# Crystals of three elements: maximum atomic spin moment and formation energy

Calculations with PBE+U in VASP gave the maximum atomic spin moment and formation energy shown here for 15 crystals of three elements. The mean atomic mass follows directly from the formula of each crystal and is not a result of the calculations.

```
crystal             max. spin moment of an atom (μB)  mean atomic mass (u)  formation energy (eV/atom)
MgCrF5 (C2/c)                                    2.9                 24.47                       -3.35
Na8Mn5O10 (Cm)                                   3.5                 26.90                       -1.73
SrV4O11 (R-3m)                                   0.0                 29.21                       -2.47
CaFe4O7 (C2/c)                                   4.2                 31.29                       -1.97
Mn3GeO5 (P-42_1m)                                4.6                 35.27                       -2.05
CrSbO3 (R3c)                                     2.9                 44.35                       -1.96
Cs2Ni4O7 (P-31m)                                 2.0                 47.12                       -0.94
GdNi8P5 (Pmmn)                                   6.9                 55.83                       -0.65
Hf2NiO5 (Cmcm)                                   1.8                 61.96                       -3.27
GdCo4C (P6/mmm)                                  7.0                 67.50                       -0.13
VTlO2 (P2_12_12_1)                               1.9                 71.83                       -1.78
Gd2Zn2Cu5 (R-3m)                                 7.0                 84.78                       -0.21
CrTl2O3 (Cmcm)                                   2.1                 84.79                       -1.50
Gd2AlGe3 (Pnma)                                  7.0                 93.23                       -0.63
Eu2Al3Au6 (R-3c)                                 6.7                142.43                       -0.66
```

The 4 crystals that contain gadolinium have a mean maximum atomic spin moment of 7.0 μB, the remaining ones a mean of 3.0 μB. A higher formation energy mostly goes with a larger maximum atomic spin moment in this set. An exception is Cs2Ni4O7: its formation energy is higher than that of Mn3GeO5 (-0.94 eV/atom against -2.05 eV/atom), but its maximum atomic spin moment is smaller (2.0 μB against 4.6 μB). Formation energy: -1.50 eV/atom (CrTl2O3) against -1.97 eV/atom (CaFe4O7). Maximum atomic spin moment: 2.1 μB (CrTl2O3) against 4.2 μB (CaFe4O7). Here too the formation energy of CrTl2O3 is higher and its maximum atomic spin moment is smaller, contrary to the tendency.